**Calculated density of states near the Fermi level and work function for films with (100) faces**

The table below lists the density of states near the Fermi level and work function of 11 films with (100) faces, calculated with PBE in CP2K. The relaxation of the structures was done separately, with PBEsol, before these calculations.

| crystal | crystal structure | film | DOS within 0.2 eV of the Fermi level (states/eV per atom) | work function (eV) |
|---|---|---|---|---|
| TiNbO4(100) | Cmmm | 16.6 Å | 0.485 | 4.9 |
| MoAs2(100) | C2/m | 4.0 Å | 0.657 | 4.5 |
| ZrHfSi2(100) | P2_1/c | 12.2 Å | 0.465 | 4.4 |
| YMnAl(100) | – | 10 Å, Al at the surface | 0.913 | 3.6 |
| LuNi2B2C(100) | I4/mmm | 3.4 Å | 0.513 | 4.4 |
| Al3CoNi2(100) | Cmmm | 4.0 Å | 0.802 | 4.9 |
| HfCo2Si2(100) | I4/mmm | 7.4 Å | 0.951 | 4.6 |
| Ca2Pd2Ge(100) | Fdd2 | 7.4 Å | 0.651 | 3.5 |
| ZrHfN2(100) | Pmmn | 6.3 Å | 0.622 | 3.7 |
| CoNiB2(100) | C2/m | 10.8 Å | 0.563 | 5.1 |
| IrRu3(100) | Imm2 | 6.7 Å | 1.292 | 4.6 |

Comparing the density of states near the Fermi level with the work function, there is no clear relation between them for this set of crystals. With densities of states near the Fermi level of 0.657 states/eV per atom and 0.651 states/eV per atom, MoAs2(100) and Ca2Pd2Ge(100) hardly differ in this respect. In work function, though, they are clearly apart: 4.5 eV for MoAs2(100) and 3.5 eV for Ca2Pd2Ge(100). The density of states near the Fermi level ranges from 0.465 states/eV per atom for ZrHfSi2(100) to 1.292 states/eV per atom for IrRu3(100).